For 12 crystals that contain molybdenum, the Fermi velocity and density of states near the Fermi level were calculated with LDA using ABINIT, and the results are collected below. The geometries come from a prior relaxation with PBE. Mean atomic masses follow directly from the formulas and are not calculation results.

| crystal | structure | mean Fermi velocity (×10⁵ m/s) | DOS within 0.2 eV of the Fermi level (states/eV per atom) | mean atomic mass (u) |
|---|---|---|---|---|
| CoMoSi | half-Heusler | 1.8 | 1.55 | 61 |
| NiMoSi | half-Heusler | 1.9 | 1.41 | 61 |
| RuWMo2 | Heusler | 3.6 | 1.34 | 119 |
| PtMoSi | half-Heusler | 2.4 | 1.32 | 106 |
| TiMoCN | P3m1 | 2.6 | 0.89 | 42 |
| IrMoSi | half-Heusler | 3.7 | 0.75 | 105 |
| AlMo | Cmmm | 6.2 | 0.58 | 61 |
| WMo | Cmmm | 7.6 | 0.55 | 140 |
| TaMo2 | CdI2 type | 7.1 | 0.53 | 124 |
| NbWMo2 | Heusler | 7.0 | 0.47 | 117 |
| TaWMo2 | Heusler | 7.1 | 0.45 | 139 |
| NbW2Mo | Imm2 | 7.5 | 0.43 | 139 |

CoMoSi sits at the bottom of the Fermi velocity range with 1.8 ×10⁵ m/s, and WMo at the top with 7.6 ×10⁵ m/s. The Fermi velocity is usually lower where the density of states near the Fermi level is higher. The trend does not hold for WMo and TaWMo2, among others: WMo has the higher density of states near the Fermi level of the two (0.55 states/eV per atom against 0.45 states/eV per atom) but a higher Fermi velocity (7.6 ×10⁵ m/s against 7.1 ×10⁵ m/s). For the 4 crystals that contain silicon, the mean Fermi velocity comes to 2.5 ×10⁵ m/s. The other crystals average 6.1 ×10⁵ m/s.